# Maximum shift of a host atom and defect formation energy of platinum vacancies

Calculated data: maximum shift of a host atom and defect formation energy of 9 platinum vacancies. Method: MACE-MPA-0. Program: MACE.

\begin{tabular}{lrrrr}
\hline
crystal & crystal structure & defect & max. shift of a host atom (Å) & defect formation energy (eV) \\
\hline
CoCuPt2 & Pmmm & Pt vacancy, cell of 31 atoms & 0.10 & 1.8 \\
AlInPt & half-Heusler & Pt vacancy, cell of 23 atoms & 0.35 & 2.1 \\
PtSb2 & Pa-3 & Pt vacancy, cell of 23 atoms & 0.08 & 2.7 \\
PdPt & P4/mmm & Pt vacancy, cell of 31 atoms & 0.05 & 1.3 \\
Pt3Pb & Cu3Au type & Pt vacancy, cell of 31 atoms & 0.17 & 0.2 \\
Ni6Pt2Si3Ge & Pm & Pt vacancy (next to 7 Ni, 1 Pt and 5 Si), cell of 23 atoms & 0.19 & 1.3 \\
Al3NiCuPt & P4mm & Pt vacancy, cell of 23 atoms & 0.12 & 1.6 \\
CuPt & R-3m & Pt vacancy, cell of 31 atoms & 0.06 & 1.8 \\
SrPtGe3 & I4mm & Pt vacancy, cell of 24 atoms & 0.16 & 2.3 \\
\hline
\end{tabular}

For maximum shift of a host atom, the top value is 0.35 Å, for the Pt vacancy in AlInPt. The bottom value is 0.05 Å, for the Pt vacancy in PdPt. No clear trend connects maximum shift of a host atom with defect formation energy for these crystals.

Neutral defects only. Atoms added or removed come from or go to the pure elements.